Minimum direct gaps for a set of crystals that contain lead

Using GPAW 26.7.0 with HSE06@PBE, minimum direct gaps were computed for 8 crystals that contain lead, and these values make up the table below. Before these calculations, all structures were relaxed with a different method, PBE. Mean atomic masses need no calculation of this kind, since they follow from the formula.

<table>
<tr><th>crystal</th><th>minimum direct gap (eV)</th><th>mean atomic mass (u)</th></tr>
<tr><td>CdPbSeS (Cm)</td><td>2.1</td><td>108</td></tr>
<tr><td>Zn2Cd2GePbO8 (Pmm2)</td><td>1.5</td><td>55</td></tr>
<tr><td>HfSnPb2O6 (P4/mmm)</td><td>3.6</td><td>81</td></tr>
<tr><td>PbZrO3 (P4mm)</td><td>3.7</td><td>69</td></tr>
<tr><td>CaAl4PbTe8 (P422)</td><td>2.2</td><td>98</td></tr>
<tr><td>ZnPb2Se2S (Cm)</td><td>2.1</td><td>112</td></tr>
<tr><td>HfPbO2F2 (R3m)</td><td>4.9</td><td>76</td></tr>
<tr><td>PbSnS2 (Pmc2_1)</td><td>1.7</td><td>98</td></tr>
</table>

No clear connection between minimum direct gap and mean atomic mass can be read from these values. The minimum direct gap ranges from 1.5 eV for Zn2Cd2GePbO8 up to 4.9 eV for HfPbO2F2.